**Table: maximum zone-centre phonon frequency without LO shift, lattice parameter a and density of crystals of space group P3m1 that contain nitrogen**

The table below lists the maximum zone-centre phonon frequency without LO shift, lattice parameter a and density of 13 crystals of space group P3m1 that contain nitrogen, all calculated with optB88-vdW in CP2K.

```
crystal   max. phonon at Γ, no LO shift (cm⁻¹)   a (Å)  density (g/cm³)
GaBN2                                   1027.8  2.9121            5.078
ZnSiN2                                   992.3  3.0721            4.668
ScInN2                                   556.1  3.5650            5.096
In2PN                                    462.4  3.8884            5.364
Ga2PN                                    529.7  3.5686            4.688
CdSiN2                                  1041.2  3.1523            5.599
InBN2                                   1112.2  3.0962            5.862
HgSiBiN                                  779.4  4.0493            7.793
Al2PN                                    630.4  3.4888            2.691
YScAlN3                                  661.9  3.2063            4.864
HfTiNbN3                                 550.5  3.1224            9.348
YAlInN3                                  608.5  3.2707            6.189
AlAsN2                                   808.7  3.1168            3.814
```

The highest density in the table was found for HfTiNbN3, at 9.348 g/cm³. The lowest density was that of Al2PN, at 2.691 g/cm³. No clear tendency linked the density to the lattice parameter a among these crystals. The density increased steadily down the group: Al2PN 2.691 g/cm³, Ga2PN 4.688 g/cm³, In2PN 5.364 g/cm³.